Table of density, maximum zone-centre phonon frequency without LO shift and elastic constant C11 for crystals of two elements

Here are density, maximum zone-centre phonon frequency without LO shift and elastic constant C11 for 6 crystals of two elements. The calculations used MACE-MPA-0 and were carried out in MACE.

| crystal | density (g/cm³) | max. phonon at Γ, no LO shift (cm⁻¹) | C11 (GPa) |
|---|---|---|---|
| AlRe3 (R-3m) | 16.69 | 242 | 480.1 |
| MnCd (CsCl type) | 7.88 | 171 | 74.5 |
| Cu5Pt (R-3m) | 9.10 | 227 | 86.4 |
| Fe4Pd (R-3m) | 8.59 | 210 | 273.9 |
| PdMo3 (Cu3Au type) | 10.48 | 201 | 277.9 |
| AlRu (CsCl type) | 7.80 | 287 | 354.8 |

Crystals with a higher elastic constant C11 mostly have a higher maximum zone-centre phonon frequency without LO shift as well. PdMo3 and Cu5Pt are one exception to this. The elastic constant C11 of PdMo3 is higher (277.9 GPa against 86.4 GPa). Its maximum zone-centre phonon frequency without LO shift is lower (201 cm⁻¹ against 227 cm⁻¹). The elastic constant C11 ranges from 74.5 GPa for MnCd to 480.1 GPa for AlRe3.